# Electron affinity, minimum direct gap and ionisation energy of single layers

The table below lists the electron affinity, minimum direct gap and ionisation energy of 13 single layers, calculated with vdW-DF-cx in SIESTA.

```
crystal   electron affinity (eV)  minimum direct gap (eV)  ionisation energy (eV)
PtSnS4                       5.0                    1.698                     6.2
Ge2SeS                       3.4                    1.317                     4.7
P                            4.3                    0.769                     5.0
AlCl3                        2.4                    5.413                     7.8
GaTe                         3.7                    1.921                     5.2
ScHO2                        1.0                    4.572                     5.6
BN                           1.5                    4.548                     6.0
ZrTi2S6                      5.8                    0.360                     6.0
HfTiS4                       5.6                    0.601                     6.2
MoO3                         6.9                    2.363                     8.4
WMoS4                        4.0                    1.827                     5.9
Bi2TeSe2                     4.8                    1.341                     6.0
CdCl2                        3.7                    4.194                     7.9
```

In general, the larger the electron affinity, the smaller the minimum direct gap, although the trend is not strict. The trend does not hold for every pair. MoO3 has the larger electron affinity (6.9 eV against 3.4 eV), yet its minimum direct gap is larger than that of Ge2SeS (2.363 eV against 1.317 eV). Split the table into the 5 crystals that contain sulfur and the rest. The mean minimum direct gap is 1.161 eV for the first group and 3.140 eV for the second.